The table lists the electronic permittivity and minimum direct gap of 16 crystals that contain zinc. The values were calculated with r2SCAN in the unnamed code.

```
crystal,structure,electronic relative permittivity,minimum direct gap (eV)
ZnSe,P4_2/mnm,6.0,2.009
ZnS,zinc blende,5.4,2.703
ZnSiO3,R-3,3.5,4.939
ZnS,wurtzite,5.4,2.778
ZnSe,wurtzite,6.3,1.919
ZnSiAsP,I2_12_12_1,10.2,1.490
HfZnF6,R-3,2.2,7.428
Mg3ZnS4,P-43m,4.1,3.578
TiZnO3,R-3,5.3,3.506
Zn3Be2SeS4,R3m,5.4,2.689
Ca2ZnO3,P-3m1,3.9,3.958
Zn3BeS4,P-43m,5.3,3.394
ZnAlSbTe,R3m,9.1,1.623
ZnAg2SiS4,Pmn2_1,5.8,1.851
Zn2AlAgSe4,I-42m,6.3,1.661
ZnS,P3m1,5.4,2.719
```

The lowest electronic permittivity is found for HfZnF6, with 2.2. The highest is found for ZnSiAsP, with 10.2. Most crystals with a higher electronic permittivity show a smaller minimum direct gap. ZnSe (P4_2/mnm) goes against this tendency when set beside ZnAg2SiS4. Its electronic permittivity is higher (6.0 against 5.8). Its minimum direct gap is larger (2.009 eV against 1.851 eV).